### Crystals of three elements: computed formation energy, transverse speed of sound and shear modulus

Using UPET 0.3.1 with PET-OMat-S, the formation energy, transverse speed of sound and shear modulus were calculated for 13 crystals of three elements, and the table below gives the values. No calculation is needed for the mean atomic mass, which is given by the formula.

```
crystal            formation energy (eV/atom)  transverse speed of sound (km/s)  shear modulus (GPa)  mean atomic mass (u)
RbLiSe (P4/nmm)                         −1.19                             1.959                13.37                 57.13
ZrVN2 (Pmm2)                            −1.17                             4.897               161.56                 42.55
SrRhGe3 (I4mm)                          −0.58                             2.043                27.43                 81.68
Al3As2N (I-4m2)                         −0.51                             3.834                54.80                 40.80
AlGa4P5 (R3m)                           −0.46                             3.668                49.35                 46.07
KNa2Sb (Heusler)                        −0.43                             1.961                11.09                 51.71
LiSbTe2 (Imma)                          −0.42                             1.901                20.17                 95.97
W2Si3Ge (P2/m)                          −0.21                             3.779               147.04                 87.43
NiWSi4 (C2/m)                           −0.16                             2.960                59.80                 59.15
Al12Cu3Pt (Im-3m)                       −0.14                             2.040                20.40                 44.34
Ti3SiC4 (P-43m)                         −0.08                             3.572                45.42                 27.47
Co2NiRu (P3m1)                           0.11                             3.189                99.78                 69.41
SiGe5C6 (P31m)                           0.27                             5.227               147.21                 38.61
```

Where the shear modulus is higher, the transverse speed of sound is mostly higher too. For LiSbTe2 and KNa2Sb the tendency does not hold. With 20.17 GPa, the shear modulus of LiSbTe2 is higher than the 11.09 GPa of KNa2Sb, yet its transverse speed of sound, 1.901 km/s, is lower than 1.961 km/s. Another counterexample is provided by NiWSi4 and AlGa4P5. With 59.80 GPa, NiWSi4 has a higher shear modulus than AlGa4P5, which has 49.35 GPa, but the transverse speed of sound of NiWSi4, 2.960 km/s, is lower than that of AlGa4P5, 3.668 km/s. Averaged over the 4 crystals that contain silicon, the transverse speed of sound is 3.885 km/s. For the remaining crystals the mean is 2.832 km/s.